**Table of volume per atom, formation energy and maximum atomic spin moment for crystals of space group C2/c that contain oxygen**

The table below covers 9 crystals of space group C2/c that contain oxygen. Its columns give the volume per atom, formation energy and maximum atomic spin moment. None of these values was measured. They come from PBE+U calculations in VASP. No calculation is behind the mean atomic mass. You can read it off the formula.

| crystal | mean atomic mass (u) | volume per atom (Å³) | formation energy (eV/atom) | max. spin moment of an atom (μB) |
|---|---|---|---|---|
| LiVGaO4 | 27.4 | 10.6 | -2.38 | 1.01 |
| Na4TiCrO6 | 24.0 | 11.2 | -2.37 | 2.15 |
| SrCoSi2O6 | 29.9 | 11.9 | -2.93 | 2.75 |
| Nb2VTlO8 | 47.4 | 12.3 | -2.54 | 1.85 |
| Sr3FeGe2O8 | 42.3 | 14.2 | -2.64 | 3.74 |
| CsGdW2O8 | 65.5 | 14.6 | -2.65 | 6.84 |
| Ba3CoPtO6 | 69.3 | 15.7 | -2.27 | 2.69 |
| K3MnGe2O7 | 33.0 | 17.9 | -2.08 | 3.81 |
| Cs2Mn2ZnO4 | 56.1 | 18.4 | -1.73 | 4.52 |

- Compare the maximum atomic spin moment with the volume per atom. On the whole, a larger maximum atomic spin moment comes with a larger volume per atom.
- Sr3FeGe2O8 and Ba3CoPtO6 break the pattern. Sr3FeGe2O8 has the larger maximum atomic spin moment, at 3.74 μB against 2.69 μB. Its volume per atom, 14.2 Å³, is smaller than the 15.7 Å³ of Ba3CoPtO6.
- The largest maximum atomic spin moment belongs to CsGdW2O8 (6.84 μB). The smallest maximum atomic spin moment belongs to LiVGaO4 (1.01 μB).